The table below gives the formation energy and elastic constant C44 of 8 crystals that contain nickel. All values were obtained from PBEsol calculations carried out in CP2K.

| crystal | structure | formation energy (eV/atom) | C44 (GPa) |
|---|---|---|---|
| NiIrSi4 | P4/mmm | -0.48 | 76 |
| Al2Ni | antifluorite | -0.42 | 53 |
| InNi4Ge3 | Im-3m | -0.03 | 25 |
| TiNi3 | Cu3Au type | -0.49 | 136 |
| TiAlNi2 | Heusler | -0.63 | 110 |
| Al3Ni4Pt | Im-3m | -0.56 | 154 |
| Al3Ni4Sn | Im-3m | -0.40 | 103 |
| Al2NiRu | P4/mmm | -0.66 | 116 |

- At 154 GPa, the elastic constant C44 of Al3Ni4Pt is the highest in the set. The lowest value, 25 GPa, belongs to InNi4Ge3.
- The elastic constant C44 broadly decreases as the formation energy increases across the table.
- The comparison of TiNi3 with TiAlNi2 runs counter to this trend. Although TiNi3 has the higher formation energy of the two (-0.49 eV/atom against -0.63 eV/atom), its elastic constant C44 is higher (136 GPa against 110 GPa).